## Crystals of space group Pm that contain sulfur: mean nearest-neighbour distance and lattice parameter b

This table lists the mean nearest-neighbour distance and lattice parameter b of 12 crystals of space group Pm that contain sulfur. All values were calculated with LDA in CP2K.

| crystal | mean nearest-neighbour distance (Å) | b (Å) |
|---|---|---|
| Cd4Te2SeS | 2.61 | 4.371 |
| Mg4Te2SeS | 2.56 | 4.304 |
| Cd4TeSe2S | 2.58 | 4.299 |
| Sb4Te2Se3S | 2.81 | 4.077 |
| Ge2Sb4Te5S3 | 2.75 | 4.067 |
| Zn2CdHgSeS3 | 2.38 | 3.951 |
| Al4TeSeS2 | 2.35 | 3.765 |
| ScNi6TeC2S | 1.98 | 3.565 |
| Mo4Te3S5 | 2.47 | 3.270 |
| MoSeS | 2.43 | 3.195 |
| Mo4Se3S5 | 2.41 | 3.179 |
| Fe2Sb2PS | 2.31 | 3.105 |

As a rule, the lattice parameter b is larger where the mean nearest-neighbour distance is larger. This is a tendency, not a strict law. Compare Ge2Sb4Te5S3 with Mg4Te2SeS. Although Ge2Sb4Te5S3 has the larger mean nearest-neighbour distance (2.75 Å, against 2.56 Å), its lattice parameter b of 4.067 Å is smaller than the 4.304 Å of Mg4Te2SeS. The mean nearest-neighbour distance ranges from 1.98 Å for ScNi6TeC2S to 2.81 Å for Sb4Te2Se3S.